WC calculations performed in SIESTA 5.4.2 provide the effective electron mass and minimum direct gap of the 10 crystals that contain sulfur collected here. The crystal structures used here had previously been relaxed with PBEsol. The mean atomic mass listed in the table is obtained from the formula and does not depend on the calculations.

```
crystal               mean atomic mass (u)  electron mass (mₑ)  minimum direct gap (eV)
LiNbS3 (R-3)                            39               0.804                     1.03
YAlS3 (Imma)                            42               0.784                     1.09
Mg4Pb4SeS7 (Cm)                         77               0.625                     1.69
Si2Se3S (C2)                            54               0.510                     2.52
NaLiS2 (P3m1)                           24               0.500                     1.12
ZrHgS3 (R-3c)                           78               0.343                     1.05
K2BaS2 (P-3m1)                          56               0.319                     2.97
Sn2Se3S (C2)                            84               0.197                     1.16
AlAgTeS (I2_12_12_1)                    74               0.183                     1.16
AlAuTeS (I2_12_12_1)                    96               0.088                     0.37
```

LiNbS3 and AlAuTeS mark the two ends of the effective electron mass range, at 0.804 mₑ and 0.088 mₑ respectively. A larger effective electron mass is, for most entries, accompanied by a lower mean atomic mass. This does not apply to every pair. YAlS3 has a larger effective electron mass than NaLiS2 (0.784 mₑ and 0.500 mₑ) and nevertheless a higher mean atomic mass (42 u and 24 u).